### Crystals that contain oxygen compared by net spin moments per atom

Calculations with PBE in SIESTA provided the net spin moments per atom of 13 crystals that contain oxygen, which are summarized in the table below. Unlike the other columns, the mean atomic mass is taken from the formula and not from the calculations.

```
crystal     structure  mean atomic mass (u)  net moment per atom (μB)
Ba2MnCrO6       P-3m1                  47.8                     0.373
ZrV3O8           C2/m                  31.0                     0.250
MgCr2O4      I4_1/amd                  27.5                     0.000
KLaCrO4          I4mm                  42.0                     0.286
ScMnO3           R-3c                  29.6                     0.800
Ba3Ti3O8         C2/m                  48.8                     0.136
Sr3V2O7        I4/mmm                  39.7                     0.139
MnAgO2       P6_3/mmc                  48.7                     0.999
LiLaVO4        P4/nmm                  37.3                     0.137
YScTi2O6         P3m1                  32.6                     0.200
VWO5             Pmma                  45.0                     0.118
SrVZnO4          I4mm                  38.3                     0.113
MnSnSbAsO8         Cm                  41.5                     0.407
```

Of all entries, MgCr2O4 shows the smallest net spin moment per atom, 0.000 μB, and MnAgO2 the largest, 0.999 μB. The net spin moment per atom does not follow the mean atomic mass in any evident way for this set of crystals.